For 13 crystals of space group I-4m2, the shear modulus, minimum optical phonon frequency and Poisson's ratio were computed with PET-MAD-S 1.6 in UPET 0.3.1, and the results appear in the table.

```
crystal	shear modulus (GPa)	min. optical phonon at Γ (cm⁻¹)	Poisson's ratio
AlB2PN2	160.3	290.1	0.19
ZrBN2Cl	34.4	160.7	0.39
Al2GaAsN2	65.3	144.8	0.30
ZrTi2WC4	167.4	142.7	0.22
Al2BAs2P	57.8	123.0	0.22
Be5TeS4	55.7	95.2	0.24
LiLaGa3	39.6	71.4	0.24
LaLuV2O8	39.2	51.8	0.35
Ga2InSb3	25.4	48.4	0.26
In5As4P	24.8	43.1	0.31
In2AgBiSe2	12.7	26.8	0.36
LaGa3Au	33.0	26.2	0.32
Zn4HgS5	28.0	24.9	0.33
```

- Among these crystals, ZrBN2Cl had the highest Poisson's ratio, at 0.39, and AlB2PN2 the lowest, at 0.19.
- The shear modulus and the Poisson's ratio tended to move in opposite directions in this table.
- A counterexample came from ZrBN2Cl and In5As4P: with 34.4 GPa the shear modulus of ZrBN2Cl was higher than the 24.8 GPa of In5As4P, but its Poisson's ratio of 0.39 was higher than 0.31.
- A similar departure appeared when LaLuV2O8 was set beside Ga2InSb3. Although the shear modulus of LaLuV2O8 was higher, at 39.2 GPa to 25.4 GPa, its Poisson's ratio was higher, at 0.35 against 0.26.
- Averaged over the 3 crystals that contain aluminium, the Poisson's ratio came to 0.24. For the others it was 0.30.